The table below lists the substitution energy and distance to the site's neighbours of 9 point defects in crystals that contain nickel, all calculated with r2SCAN in the unnamed code.

```
crystal	crystal structure	defect	substitution energy (eV)	mean distance to neighbours (Å)
CoNi2Si6	Immm	Al-doped, cell of 36 atoms	-0.43	2.3814
FeNi	P4/mmm	Mn-doped, cell of 32 atoms	-0.05	2.5337
In2Ni3Se2	R-3m	Al-doped, cell of 28 atoms	0.13	2.4100
Ni2Pd2SiGe3	Pm	As-doped, cell of 32 atoms	0.40	2.5826
Ni3O8	R-3	S-doped, cell of 33 atoms	0.76	1.5924
TiNiSi2	Pmmm	Fe-doped, cell of 32 atoms	0.92	2.5833
Ga5Ni	I4/mcm	Cu-doped, cell of 24 atoms	1.01	2.6088
AlNi7	Fm-3m	Cd-doped, cell of 32 atoms	2.45	2.5550
CaNi3O4	Pm-3n	S-doped, cell of 32 atoms	3.00	2.0787
```

The largest distance to the site's neighbours belongs to Cu-doped Ga5Ni, with 2.6088 Å, and the smallest distance to the site's neighbours to S-doped Ni3O8, with 1.5924 Å. Plotting the distance to the site's neighbours against the substitution energy for this set gives no clear pattern. Defects are neutral throughout, and each energy is for atoms exchanged with the pure elements.